# Crystals that contain magnesium and their computed mean nearest-neighbour distance, density and minimum direct gap

We calculated mean nearest-neighbour distance, density and minimum direct gap for 9 crystals that contain magnesium. The method was revPBE, and the program was SIESTA. No calculation was needed for the mean atomic mass. The formula gives it.

| crystal | mean atomic mass (u) | mean nearest-neighbour distance (Å) | density (g/cm³) | minimum direct gap (eV) |
|---|---|---|---|---|
| MgCd3Se4 (P3m1) | 84.7 | 2.69 | 4.6 | 0.98 |
| MgAl2C2 (P-3m1) | 20.5 | 2.13 | 2.9 | 2.92 |
| MgCdSeS (Pmm2) | 61.9 | 2.57 | 3.7 | 1.66 |
| Mg2ZnCdSe4 (Pm) | 67.8 | 2.58 | 4.1 | 1.70 |
| MgF2 (P4_2/mnm) | 20.8 | 2.06 | 2.9 | 6.61 |
| MgSiN2 (I-42d) | 20.1 | 1.86 | 3.0 | 3.73 |
| Mg2SeS (Pmn2_1) | 39.9 | 2.54 | 2.5 | 2.68 |
| MgTiO3 (R-3) | 24.0 | 1.92 | 3.7 | 3.57 |
| MgB2C2 (P-3m1) | 14.0 | 1.80 | 3.0 | 2.76 |

The mean nearest-neighbour distance and the minimum direct gap tend to move in opposite directions. One exception involves MgF2 and MgB2C2. Of the two, MgF2 has the larger mean nearest-neighbour distance, 2.06 Å to 1.80 Å. Its minimum direct gap, at 6.61 eV, is larger than the 2.76 eV of MgB2C2. The largest minimum direct gap belongs to MgF2. The smallest belongs to MgCd3Se4. The 3 crystals that contain cadmium have a mean minimum direct gap of 1.45 eV. The others average 3.71 eV.